Using VASP 6.6.1 with r2SCAN, we calculated the maximum gap near the Fermi level and distance to the site's neighbours of 15 point defects in crystals that contain tin. The table summarises these values.

<table>
<tr><th>crystal</th><th>crystal structure</th><th>defect</th><th>max. gap near the Fermi level (eV)</th><th>mean distance to neighbours (Å)</th></tr>
<tr><td>SnPb4S5</td><td>Immm</td><td>25% Li</td><td>0.41</td><td>2.833</td></tr>
<tr><td>Si5GeSnC5</td><td>R3</td><td>In-doped, cell of 24 atoms</td><td>1.32</td><td>2.160</td></tr>
<tr><td>Sn2Pb4Te5Se</td><td>P3m1</td><td>Au-doped, cell of 36 atoms</td><td>0.59</td><td>3.129</td></tr>
<tr><td>CdCu2SnS4</td><td>I-42m</td><td>Bi-doped, cell of 32 atoms</td><td>0.48</td><td>2.638</td></tr>
<tr><td>TiCd2SnO6</td><td>R3</td><td>Sb-doped, cell of 40 atoms</td><td>1.89</td><td>2.296</td></tr>
<tr><td>SnSiO4</td><td>Cmmm</td><td>6.25% N</td><td>2.11</td><td>2.058</td></tr>
<tr><td>Ge2SnTe3</td><td>Cm</td><td>In-doped, cell of 24 atoms</td><td>0.27</td><td>3.165</td></tr>
<tr><td>ZrSn2S6</td><td>–</td><td>8.33% P, sheet</td><td>0.75</td><td>2.622</td></tr>
<tr><td>SiSn</td><td>P-6m2</td><td>5.56% Pb</td><td>0.21</td><td>2.713</td></tr>
<tr><td>Ge3Sn3N8</td><td>P-6</td><td>S-doped, cell of 28 atoms</td><td>0.88</td><td>2.446</td></tr>
<tr><td>ZrSiGeSnO8</td><td>Pm</td><td>6.25% N</td><td>1.75</td><td>2.000</td></tr>
<tr><td>Cu2ZnSnS4</td><td>I-4</td><td>Be-doped, cell of 32 atoms</td><td>0.61</td><td>2.154</td></tr>
<tr><td>Sn3N4</td><td>P6_3/m</td><td>Ge-doped, cell of 28 atoms</td><td>0.32</td><td>2.393</td></tr>
<tr><td>Si3Ge4Sn3</td><td>Cm</td><td>P-doped, cell of 30 atoms</td><td>0.26</td><td>2.560</td></tr>
<tr><td>SnS2</td><td>Fd-3m</td><td>12.5% Au</td><td>0.52</td><td>2.512</td></tr>
</table>

For the maximum gap near the Fermi level, the two extremes are SnSiO4 with 6.25% N, at 2.11 eV, and SiSn with 5.56% Pb, at 0.21 eV. There is a general tendency for the distance to the site's neighbours to be smaller in crystals whose maximum gap near the Fermi level is larger. Compare Au-doped Sn2Pb4Te5Se with P-doped Si3Ge4Sn3. Although the maximum gap near the Fermi level of Au-doped Sn2Pb4Te5Se (0.59 eV) is larger than that of P-doped Si3Ge4Sn3 (0.26 eV), the distance to the site's neighbours of Au-doped Sn2Pb4Te5Se (3.129 Å) is larger than that of P-doped Si3Ge4Sn3 (2.560 Å). ZrSn2S6 with 8.33% P and Ge-doped Sn3N4 form a further exception. The maximum gap near the Fermi level of ZrSn2S6 with 8.33% P is larger (0.75 eV against 0.32 eV for Ge-doped Sn3N4), while the distance to the site's neighbours of ZrSn2S6 with 8.33% P is larger, with 2.622 Å against 2.393 Å. If we separate out the 3 crystals that contain oxygen, their maximum gap near the Fermi level averages 1.92 eV. For the rest, the average is 0.55 eV.